Table of band gap and mean nearest-neighbour distance for crystals of space group P-6m2 that contain chlorine

This table covers 9 crystals of space group P-6m2 that contain chlorine. Its columns give the band gap and mean nearest-neighbour distance. The numbers come from r2SCAN calculations run in GPAW 26.7.0.

| crystal | band gap (eV) | mean nearest-neighbour distance (Å) |
|---|---|---|
| Zn2PCl | 0.00 | 2.4380 |
| Cs3Br2Cl | 4.98 | 3.5878 |
| KCdCClO3 | 2.21 | 1.8821 |
| Cs2SnPCl | 0.00 | 3.1370 |
| Cs2ZrPCl | 0.00 | 3.0803 |
| Mg2PCl | 1.72 | 2.5885 |
| Sr2IBrCl2 | 3.50 | 2.9450 |
| Co4AsC2Cl | 0.00 | 2.0945 |
| Ba2TlPCl2 | 0.79 | 3.2203 |

The mean nearest-neighbour distance does not rise or fall in any clear way with the band gap. For these crystals, the two seem unrelated. Some crystals contain phosphorus. There are 5 of them. On average, their band gap is 0.50 eV. For the others, the average is 2.67 eV.

Not every crystal here has been made. Some exist only on paper, and calculations of this kind cannot tell us which ones can be.